Band gaps of crystals of space group C2

We calculated the band gaps of 13 crystals of space group C2. The method was HSE06, and the program was VASP 6.6.1. Before these calculations, all structures had been relaxed with PBEsol. The mean atomic mass comes from the formula alone, not from the calculations.

```
crystal	band gap (eV)	mean atomic mass (u)
GeSnTe2	0.20	111.6
Cd2Ge2As3P	0.80	78.2
Ga2In4Sb3P3	0.90	88.1
Mg2Ag4SiGeTe8	1.14	100.1
Cu2B2Te3S	1.60	70.4
Zn2Cu4SiGeS8	2.15	46.4
NaLi2AgH8N4	3.60	13.1
TiSnO4	3.91	38.4
TiSn2O6	4.43	42.4
Sc2TaNbGe4O16	4.49	37.9
HfSiO4	6.30	45.1
LuYSi2O7	6.61	39.3
Si3CO8	7.86	18.7
```

The mean atomic mass and the band gap tend to move in opposite ways. A higher mean atomic mass usually comes with a smaller band gap. Compare HfSiO4 and NaLi2AgH8N4: mean atomic mass 45.1 u and 13.1 u, band gap 6.30 eV and 3.60 eV. Here the crystal with the higher mean atomic mass has the larger band gap, against the trend. Compare Mg2Ag4SiGeTe8 with Cd2Ge2As3P as well. Their mean atomic masses are 100.1 u and 78.2 u, so the mean atomic mass of Mg2Ag4SiGeTe8 is higher. Their band gaps are 1.14 eV and 0.80 eV. The band gap of Mg2Ag4SiGeTe8 is thus larger, which again goes against the trend.